The Debye temperature, volume per atom and elastic constant C13 of 14 crystals of space group P-3m1 were obtained from PET-OMat-S calculations performed with UPET 0.3.1 and are collected in the table.

```
crystal     elastic Debye temperature (K)  volume per atom (Å³)  C13 (GPa)
Ti4NbCrN6                           736.8                 9.699        178
FeCoNi2                             460.5                10.994         86
MnCrP2                              559.4                12.451        145
NiCuRu4                             445.5                13.224        122
YIn2N3                              471.4                13.590         86
Ti3Cu2Mo                            308.1                14.879         93
HfNbAlC                             461.0                15.754         90
ZnNiSn2                             248.9                19.718         48
Nb2InAsS4                           266.4                20.461         29
AuPd5Sn6                            180.7                21.173         87
CrPtTe2                             147.5                21.898         55
Hg2SnTe2Se                          125.5                28.699         36
SrCa2As2                            259.4                31.074         25
SnPb2Te2Se                          172.0                32.775         34
```

- The extremes of the elastic constant C13 are given by Ti4NbCrN6 with 178 GPa at the upper end and by SrCa2As2 with 25 GPa at the lower end.
- Crystals with a larger volume per atom tend to have a lower elastic constant C13.
- Not every pair fits. For Ti3Cu2Mo the volume per atom is 14.879 Å³ and the elastic constant C13 is 93 GPa. For FeCoNi2 they are 10.994 Å³ and 86 GPa. The elastic constant C13 of Ti3Cu2Mo is higher, although its volume per atom is larger.
- An exception is likewise recorded for HfNbAlC relative to YIn2N3. The larger volume per atom belongs to HfNbAlC, at 15.754 Å³ against 13.590 Å³, yet an elastic constant C13 of 90 GPa is obtained for HfNbAlC, which is higher than the 86 GPa of YIn2N3.
- When the crystals are divided according to whether they contain chromium, mean elastic constants C13 of 126 GPa (for the 3 that do) and 67 GPa (for the others) are found.